Results for crystals of space group P-62m: basal-plane product of resistivity and mean free path and lattice parameter a

For 8 crystals of space group P-62m, the basal-plane product of resistivity and mean free path and lattice parameter a were calculated with PBEsol using the unnamed plane-wave code, and the results are gathered in the following table. Whereas the other quantities were calculated, the mean atomic mass is obtained directly from the formula of each crystal.

```json
[
  {"crystal": "AlAu5", "basal-plane product of resistivity and mean free path (×10⁻¹⁶ Ω m²)": 11.7, "a (Å)": 4.9881, "mean atomic mass (u)": 169},
  {"crystal": "TaAs", "basal-plane product of resistivity and mean free path (×10⁻¹⁶ Ω m²)": 25.4, "a (Å)": 6.4309, "mean atomic mass (u)": 128},
  {"crystal": "NiRu2", "basal-plane product of resistivity and mean free path (×10⁻¹⁶ Ω m²)": 8.5, "a (Å)": 4.5635, "mean atomic mass (u)": 87},
  {"crystal": "AlCu5", "basal-plane product of resistivity and mean free path (×10⁻¹⁶ Ω m²)": 8.9, "a (Å)": 4.4198, "mean atomic mass (u)": 57},
  {"crystal": "ScHf5", "basal-plane product of resistivity and mean free path (×10⁻¹⁶ Ω m²)": 17.1, "a (Å)": 5.4946, "mean atomic mass (u)": 156},
  {"crystal": "NbN", "basal-plane product of resistivity and mean free path (×10⁻¹⁶ Ω m²)": 30.1, "a (Å)": 5.1933, "mean atomic mass (u)": 53},
  {"crystal": "ScTi5", "basal-plane product of resistivity and mean free path (×10⁻¹⁶ Ω m²)": 16.0, "a (Å)": 5.1425, "mean atomic mass (u)": 47},
  {"crystal": "AlAg5", "basal-plane product of resistivity and mean free path (×10⁻¹⁶ Ω m²)": 11.7, "a (Å)": 4.9390, "mean atomic mass (u)": 94}
]
```

- In most cases, a crystal whose lattice parameter a is larger than that of another also has the larger basal-plane product of resistivity and mean free path of the two, though some pairs depart from this pattern.
- The comparison between TaAs and NbN does not fit this picture. The lattice parameter a of TaAs is 6.4309 Å, larger than the 5.1933 Å of NbN, but the basal-plane product of resistivity and mean free path of TaAs is smaller, at 25.4 ×10⁻¹⁶ Ω m² compared with 30.1 ×10⁻¹⁶ Ω m².
- Although the lattice parameter a of NbN (5.1933 Å) is almost identical to that of ScTi5 (5.1425 Å), the two differ markedly in basal-plane product of resistivity and mean free path, with 30.1 ×10⁻¹⁶ Ω m² against 16.0 ×10⁻¹⁶ Ω m².